We report the density, band gap, shear modulus and mean nearest-neighbour distance of 11 crystals that contain indium. Every value results from a calculation with PBE in VASP.

| crystal | structure | density (g/cm³) | band gap (eV) | shear modulus (GPa) | mean nearest-neighbour distance (Å) |
|---|---|---|---|---|---|
| Al2InN3 | Immm | 5.79 | 2.373 | 131.21 | 2.0592 |
| YSc2InN4 | Cmmm | 5.69 | 0.783 | 109.97 | 2.3239 |
| Ga3InN4 | P-43m | 6.18 | 0.832 | 84.95 | 2.0078 |
| Ga2InN3 | Imm2 | 6.27 | 0.566 | 81.37 | 1.9992 |
| Na2AlInSi4O12 | C2 | 3.63 | 4.209 | 60.67 | 1.7458 |
| ScIn3O6 | P-3m1 | 5.91 | 1.098 | 49.91 | 2.1434 |
| Ga2In2AsN3 | Pm | 6.11 | 0.000 | 49.61 | 2.0794 |
| AlInS3 | P6_3/mmc | 3.75 | 0.965 | 32.00 | 2.4418 |
| Al2In2SbAsP2 | Pmm2 | 4.27 | 0.534 | 31.84 | 2.5137 |
| GaInCdSe4 | I-4 | 5.12 | 1.105 | 16.53 | 2.5180 |
| In3Ni | P4/mmm | 7.77 | 0.000 | 10.38 | 2.8545 |

The table spans shear modulus values between 10.38 GPa, for In3Ni, and 131.21 GPa, for Al2InN3. The shear modulus and the mean nearest-neighbour distance run in opposite directions: where the shear modulus is higher, the mean nearest-neighbour distance is usually smaller. Al2InN3 and Na2AlInSi4O12 illustrate a departure: the shear modulus is 131.21 GPa for Al2InN3 and 60.67 GPa for Na2AlInSi4O12, but the mean nearest-neighbour distance of Al2InN3 (2.0592 Å) is larger than that of Na2AlInSi4O12 (1.7458 Å). PBE usually underestimates band gaps relative to measurement.